Crystals that contain rubidium: maximum atomic spin moment, mean nearest-neighbour distance and formation energy

Below are the maximum atomic spin moment, mean nearest-neighbour distance and formation energy of 20 crystals that contain rubidium. All values were calculated with PBEsol using VASP 6.6.1.

| crystal | structure | max. spin moment of an atom (μB) | mean nearest-neighbour distance (Å) | formation energy (eV/atom) |
|---|---|---|---|---|
| RbKCo2O3 | R-3m | 1.13 | 2.092 | -0.95 |
| RbMnH3 | cubic perovskite | 4.09 | 2.157 | 0.07 |
| RbKCr2O3 | R-3m | 3.00 | 2.179 | -1.20 |
| Rb2DyCuCl6 | Fm-3m | 4.66 | 2.706 | -1.81 |
| RbFe2O6 | Fd-3m | 2.07 | 1.945 | -1.10 |
| Rb4CrS4 | P-43m | 1.84 | 2.674 | -0.94 |
| Rb3FeF6 | I4/mmm | 4.15 | 2.167 | -2.51 |
| CsRbMnH6 | F-43m | 3.06 | 1.968 | -0.11 |
| Rb2FeO4 | Cmcm | 1.25 | 1.995 | -1.45 |
| Rb2MnHgF6 | Fm-3m | 4.17 | 2.263 | -2.28 |
| Rb2ZnCuCl6 | P-3m1 | 0.50 | 2.626 | -1.32 |
| Rb3TiF6 | I4/mmm | 0.88 | 2.185 | -2.97 |
| RbNiCl3 | P6_3/mmc | 1.41 | 2.581 | -1.22 |
| RbDyPdO3 | Imm2 | 4.79 | 2.128 | -1.80 |
| RbTlNiF4 | I4mm | 1.70 | 2.233 | -2.00 |
| Rb3MnF6 | I4/mmm | 3.63 | 2.181 | -2.65 |
| Rb2VAsP | Immm | 1.75 | 2.747 | -0.11 |
| Rb2KCrF6 | Fm-3m | 2.79 | 2.209 | -2.82 |
| Rb2HgMoF6 | Fm-3m | 1.67 | 2.337 | -2.28 |
| Rb3CeF6 | Fm-3m | 0.91 | 2.533 | -3.15 |

No clear relation between maximum atomic spin moment and mean nearest-neighbour distance can be seen in this table. Of all entries, RbDyPdO3 has the largest maximum atomic spin moment, at 4.79 μB, and Rb2ZnCuCl6 the smallest, at 0.50 μB. Averaged over the 4 crystals that contain manganese, the maximum atomic spin moment is 3.74 μB. For the rest it is 2.16 μB.